The table below lists mean nearest-neighbour distance and ionisation energy for 6 single layers that contain oxygen. All values were calculated at the WC level with SIESTA.

| crystal | mean nearest-neighbour distance (Å) | ionisation energy (eV) |
|---|---|---|
| PbSeO3 | 1.9298 | 6.333 |
| CrClO | 2.0815 | 5.630 |
| PdSeO3 | 1.8328 | 5.147 |
| SnO | 2.2553 | 5.181 |
| PbO | 2.3486 | 4.265 |
| MoO3 | 1.7745 | 8.179 |

At the upper end of the ionisation energy range is MoO3 with 8.179 eV. At the lower end is PbO with 4.265 eV. The ionisation energy and the mean nearest-neighbour distance broadly move in opposite directions: a higher ionisation energy usually comes with a smaller mean nearest-neighbour distance. CrClO and PdSeO3 do not follow this tendency. CrClO has the higher ionisation energy (5.630 eV against 5.147 eV), but its mean nearest-neighbour distance (2.0815 Å) is larger than that of PdSeO3 (1.8328 Å). The ionisation energy of PdSeO3 (5.147 eV) is close to that of SnO (5.181 eV), while their mean nearest-neighbour distances differ markedly: 1.8328 Å against 2.2553 Å.